**Films that contain chlorine: electron affinity, minimum direct gap and ionisation energy**

The 14 films that contain chlorine in the table below are compared by their electron affinity, minimum direct gap and ionisation energy, which were computed with VASP at the HSE06 level. For the structures, I used geometries that had been relaxed earlier with PBEsol.

| crystal | crystal structure | film | electron affinity (eV) | minimum direct gap (eV) | ionisation energy (eV) |
|---|---|---|---|---|---|
| NaLiCl2(110) | P4/mmm | 10.7 Å | 1.130 | 6.59 | 7.7 |
| SrCl2(010) | – | 13 Å, Cl at the surface | 2.080 | 6.45 | 8.5 |
| LaCl3(0001) | P6_3/m | 8.6 Å | 2.033 | 5.95 | 8.0 |
| CsRbCl2(001) | – | 14 Å, Rb at the surface | 1.117 | 5.90 | 7.0 |
| Sr2BrCl3(010) | – | 13 Å, Br at the surface | 2.269 | 5.87 | 8.0 |
| LiCuBrCl(11-20) | P3m1 | 9.7 Å | 2.528 | 3.89 | 6.4 |
| Cs2TiCl6(111) | Fm-3m | 17.6 Å | 3.853 | 3.71 | 7.5 |
| Zn2NCl(100) | Pna2_1 | 9.1 Å | 3.382 | 3.15 | 6.4 |
| CuCl(110) | zinc blende | 11.2 Å | 3.507 | 3.14 | 6.6 |
| Cu2AgCl3(100) | I-4m2 | 5.7 Å | 3.512 | 2.71 | 6.2 |
| Cs2Ga2Br3Cl3(110) | Fmm2 | 15.0 Å | 4.237 | 1.83 | 5.9 |
| Mg2AsCl(11-20) | R3m | 8.7 Å | 4.095 | 1.68 | 5.7 |
| Cd2AsCl(11-20) | R3m | 8.8 Å | 3.998 | 1.57 | 5.6 |
| SiGe2Cl(001) | – | 10 Å, H-capped, Cl at the surface | 4.803 | 1.47 | 6.3 |

Of all the crystals in the table, SiGe2Cl(001) has the largest electron affinity at 4.803 eV, while CsRbCl2(001) has the smallest electron affinity at 1.117 eV. Crystals with a larger electron affinity tend to have a smaller minimum direct gap, although this is a general tendency and not a strict rule.

One exception can be seen when comparing SrCl2(010) with CsRbCl2(001). Although SrCl2(010) has the larger electron affinity (2.080 eV against 1.117 eV), its minimum direct gap of 6.45 eV is larger than that of CsRbCl2(001), which is 5.90 eV. The same kind of deviation also appears for Cs2TiCl6(111) and CuCl(110). Although Cs2TiCl6(111) has the larger electron affinity, with 3.853 eV compared to 3.507 eV for CuCl(110), its minimum direct gap is larger, at 3.71 eV against 3.14 eV.